# Crystals that contain indium: shear modulus, density and elastic constant C33

Listed below are the shear modulus, density and elastic constant C33 of 10 crystals that contain indium. The numbers come from calculations with MACE-MPA-0 as the method and MACE as the code. Mean atomic masses were worked out from the formulas and do not depend on the method of calculation.

```
crystal     structure  shear modulus (GPa)  density (g/cm³)  mean atomic mass (u)  C33 (GPa)
ZnInPt6        P4/mmm                57.43             17.6                   169        235
In2AsP            R3m                24.11              5.0                    84        106
LiInTe2          P3m1                 9.61              4.6                    94         33
GaIn4As5          R3m                21.58              5.2                    90         97
InTlTe2        I4/mcm                10.03              6.8                   144         57
CaIn2Si2O8      P-3c1                26.32              3.8                    35        112
Y3In2N5          R-3m                79.83              6.7                    57        263
InP          wurtzite                28.24              4.5                    73        116
ScGa3In2N6       P31m                54.02              5.8                    47        254
CsInS2         I4/mcm                11.14              4.0                    78         92
```

The elastic constant C33 and the shear modulus move mostly in the same direction: a higher elastic constant C33 usually goes with a higher shear modulus. Compare ScGa3In2N6 with ZnInPt6: although ScGa3In2N6 has the higher elastic constant C33, 254 GPa as opposed to 235 GPa, its shear modulus (54.02 GPa) is lower than that of ZnInPt6 (57.43 GPa).